For each of 10 crystals that contain strontium, the table shows the formation energy and mean nearest-neighbour distance. These are calculated values (PBE, ABINIT).

| crystal | formation energy (eV/atom) | mean nearest-neighbour distance (Å) |
|---|---|---|
| BaSrHf2O6 (Cmmm) | -3.320 | 2.23 |
| BaSrHfTiO6 (F-43m) | -3.209 | 2.17 |
| BaSrHfTiO6 (Pmm2) | -3.206 | 2.12 |
| Sr2ZrTiO6 (P4/mbm) | -3.194 | 2.13 |
| BaSrTi2O6 (Fm-3m) | -3.107 | 2.15 |
| Sr2HfSnO6 (I4/m) | -2.758 | 2.19 |
| SrSnO3 (cubic perovskite) | -2.115 | 2.22 |
| Sr2TeCl2 (Ibam) | -2.070 | 2.97 |
| SrLi2Ta2Se7 (I4/mmm) | -0.895 | 2.63 |
| Cs5Sr2Sb3 (I4/mmm) | -0.585 | 3.77 |

The range of formation energy runs from -3.320 eV/atom for BaSrHf2O6 up to -0.585 eV/atom for Cs5Sr2Sb3. The mean nearest-neighbour distance mostly goes up with the formation energy. The tendency does not hold for BaSrTi2O6 and BaSrHf2O6. With -3.107 eV/atom, BaSrTi2O6 has a higher formation energy than BaSrHf2O6 (-3.320 eV/atom), while its mean nearest-neighbour distance, 2.15 Å, is smaller than that of BaSrHf2O6 (2.23 Å). Averaged over the 7 crystals that contain oxygen, the formation energy is -2.987 eV/atom. For the others it is -1.183 eV/atom.

Keep in mind that some of these crystals have only been described on paper. The calculations do not tell us whether all of them can be made.